**The surface energy and ionisation energy of films that contain barium**

Using SIESTA and PBEsol, we obtained the surface energy and ionisation energy of 15 films that contain barium, listed in the table that follows.

```json
[
  {"crystal": "BaCl2(10-10)", "crystal structure": "P-62m", "film": "6.9 Å", "surface energy (J/m²)": 0.428, "ionisation energy (eV)": 7.21},
  {"crystal": "BaSrF4(11-20)", "crystal structure": "R-3m", "film": "8.6 Å", "surface energy (J/m²)": 0.606, "ionisation energy (eV)": 6.06},
  {"crystal": "BaSrZr2O6(100)", "crystal structure": "I-42m", "film": "11.6 Å", "surface energy (J/m²)": 1.303, "ionisation energy (eV)": 5.52},
  {"crystal": "BaHCl(100)", "crystal structure": "P4/nmm", "film": "4.3 Å", "surface energy (J/m²)": 0.461, "ionisation energy (eV)": 5.25},
  {"crystal": "Ba2LaNbO6(010)", "crystal structure": "C2/m", "film": "9.1 Å", "surface energy (J/m²)": 1.257, "ionisation energy (eV)": 4.73},
  {"crystal": "BaAlAgH6(110)", "crystal structure": "F-43m", "film": "5.4 Å", "surface energy (J/m²)": 0.387, "ionisation energy (eV)": 4.49},
  {"crystal": "BaTe(110)", "crystal structure": "rock salt", "film": "4.9 Å", "surface energy (J/m²)": 0.528, "ionisation energy (eV)": 4.17},
  {"crystal": "Ba2ZrS4(100)", "crystal structure": "I4/mmm", "film": "7.4 Å", "surface energy (J/m²)": 0.596, "ionisation energy (eV)": 4.11},
  {"crystal": "BaZrS3(11-20)", "crystal structure": "P3m1", "film": "8.9 Å", "surface energy (J/m²)": 0.293, "ionisation energy (eV)": 4.07},
  {"crystal": "BaFe2S2O(100)", "crystal structure": "Pmmn", "film": "3.8 Å", "surface energy (J/m²)": 0.623, "ionisation energy (eV)": 3.92},
  {"crystal": "Ba3Sc2O6(101)", "crystal structure": "I4/mmm", "film": "4.0 Å", "surface energy (J/m²)": 0.803, "ionisation energy (eV)": 3.82},
  {"crystal": "BaSrH4(101)", "crystal structure": "P4/mmm", "film": "7.1 Å", "surface energy (J/m²)": 0.322, "ionisation energy (eV)": 3.80},
  {"crystal": "BaHfAg2O4(010)", "crystal structure": "C2/m", "film": "5.1 Å", "surface energy (J/m²)": 0.846, "ionisation energy (eV)": 3.72},
  {"crystal": "BaTlSiH(11-20)", "crystal structure": "P3m1", "film": "11.3 Å", "surface energy (J/m²)": 0.765, "ionisation energy (eV)": 3.67},
  {"crystal": "BaSrO4(100)", "crystal structure": "Pmn2_1", "film": "5.1 Å", "surface energy (J/m²)": 0.521, "ionisation energy (eV)": 3.01}
]
```

- Of all the entries, BaSrZr2O6(100) reaches the highest surface energy (1.303 J/m²), while BaZrS3(11-20) has the lowest surface energy (0.293 J/m²).
- Knowing the ionisation energy of a crystal in this set says little about its surface energy.
- Although their ionisation energy is nearly identical, 3.82 eV for Ba3Sc2O6(101) and 3.80 eV for BaSrH4(101), the two differ clearly in surface energy, with 0.803 J/m² and 0.322 J/m².
- Splitting the table, we find a mean surface energy of 0.892 J/m² for the 6 crystals that contain oxygen and of 0.487 J/m² for all others.